This table covers 13 point defects in crystals that contain aluminium. Its columns hold the substitution energy and density of states near the Fermi level, which we obtain from PBE calculations in CP2K 2026.2.

```json
[
  {"crystal": "TaNbAl6", "crystal structure": "P4/mmm", "defect": "Hg-doped, cell of 32 atoms", "substitution energy (eV)": 1.54, "DOS within 0.4 eV of the Fermi level (states/eV per atom)": 0.203},
  {"crystal": "Al4CuRu", "crystal structure": "P4/nmm", "defect": "Mn-doped, cell of 24 atoms", "substitution energy (eV)": 1.38, "DOS within 0.4 eV of the Fermi level (states/eV per atom)": 0.491},
  {"crystal": "HfNbAl6", "crystal structure": "C2/m", "defect": "Fe-doped, cell of 24 atoms", "substitution energy (eV)": 1.00, "DOS within 0.4 eV of the Fermi level (states/eV per atom)": 0.371},
  {"crystal": "Al3Pt2", "crystal structure": "P-3m1", "defect": "Si-doped, cell of 30 atoms", "substitution energy (eV)": 0.97, "DOS within 0.4 eV of the Fermi level (states/eV per atom)": 0.187},
  {"crystal": "NbAl3Pt2", "crystal structure": "Pmc2_1", "defect": "Ga-doped, cell of 24 atoms", "substitution energy (eV)": 0.85, "DOS within 0.4 eV of the Fermi level (states/eV per atom)": 0.461},
  {"crystal": "TiNb3Al2C2", "crystal structure": "P3m1", "defect": "B-doped, cell of 32 atoms", "substitution energy (eV)": 0.81, "DOS within 0.4 eV of the Fermi level (states/eV per atom)": 0.359},
  {"crystal": "AlInBAs3", "crystal structure": "P3m1", "defect": "Hg-doped, cell of 24 atoms", "substitution energy (eV)": 0.74, "DOS within 0.4 eV of the Fermi level (states/eV per atom)": 0.109},
  {"crystal": "TiAl", "crystal structure": "P-3m1", "defect": "Nb-doped, cell of 36 atoms", "substitution energy (eV)": 0.36, "DOS within 0.4 eV of the Fermi level (states/eV per atom)": 0.811},
  {"crystal": "TiAl10Mo", "crystal structure": "R-3", "defect": "Ge-doped, cell of 48 atoms", "substitution energy (eV)": 0.29, "DOS within 0.4 eV of the Fermi level (states/eV per atom)": 0.381},
  {"crystal": "TiAl6W", "crystal structure": "P4/mmm", "defect": "Sc-doped, cell of 32 atoms", "substitution energy (eV)": 0.26, "DOS within 0.4 eV of the Fermi level (states/eV per atom)": 0.350},
  {"crystal": "Ti4Al3Ga", "crystal structure": "Pmmm", "defect": "Zr-doped, cell of 32 atoms", "substitution energy (eV)": 0.05, "DOS within 0.4 eV of the Fermi level (states/eV per atom)": 0.844},
  {"crystal": "AlIn4Sb3N2", "crystal structure": "R3m", "defect": "Te-doped, cell of 30 atoms", "substitution energy (eV)": -0.62, "DOS within 0.4 eV of the Fermi level (states/eV per atom)": 0.246},
  {"crystal": "Al2NiRu", "crystal structure": "P4/mmm", "defect": "Ir-doped, cell of 32 atoms", "substitution energy (eV)": -0.63, "DOS within 0.4 eV of the Fermi level (states/eV per atom)": 0.341}
]
```

- The density of states near the Fermi level is highest for Zr-doped Ti4Al3Ga and lowest for Hg-doped AlInBAs3: 0.844 states/eV per atom against 0.109 states/eV per atom.
- Across the table, the substitution energy and the density of states near the Fermi level vary without a clear pattern between them.
- The mean density of states near the Fermi level comes to 0.549 states/eV per atom for the 5 crystals that contain titanium, against 0.301 states/eV per atom for the rest.